This table gives the density and formation energy for 13 crystals that contain calcium. The values come from calculations with revPBE, done in SIESTA. The mean atomic mass is not a result of the calculations. It follows from the formula. A calculated crystal is not necessarily one that can be made. These calculations do not decide this. Some of the crystals here are known only on paper.

```
crystal            structure  density (g/cm³)  formation energy (eV/atom)  mean atomic mass (u)
CaCu2Pt3                Cmmm             11.8                       -0.46                 125.4
CaHg               CsCl type              7.7                       -0.58                 120.3
BaCaHf2O6               Amm2              7.2                       -3.27                  63.0
CaPbO2                  Pmma              6.8                       -1.87                  69.8
CaLu2CrO6                R-3              6.8                       -2.77                  53.8
CaTi2PbO6               Cmcm              6.0                       -2.73                  43.9
CaSn3             Cu3Au type              5.8                       -0.36                  99.1
BaCaNb2O6               Amm2              5.5                       -2.75                  45.9
Ca2NbRuO6               I4/m              5.0                       -2.41                  37.0
CaAg2O2                 C2/c              5.0                       -1.20                  57.6
SrCaTi2O6               Cmcm              4.4                       -3.18                  31.9
CaSiO3      cubic perovskite              4.0                       -2.66                  23.2
Ca2MgNi3H9             P-3m1              3.8                       -0.35                  19.3
```

The density of CaCu2Pt3 is 11.8 g/cm³, the highest in the table. The density of Ca2MgNi3H9 is 3.8 g/cm³, the lowest. The density and the mean atomic mass tend to rise together. Where the density is higher, the mean atomic mass is mostly higher too. Compare CaTi2PbO6 with CaAg2O2. The density is higher for CaTi2PbO6 (6.0 g/cm³) than for CaAg2O2 (5.0 g/cm³). Still, the mean atomic mass of CaTi2PbO6 is lower, at 43.9 u against 57.6 u. Density is mean atomic mass divided by volume per atom. The atoms of CaAg2O2 are heavier than those of CaTi2PbO6. But the volume per atom is 19.197 Å³ against 12.219 Å³. This is why CaAg2O2 is less dense.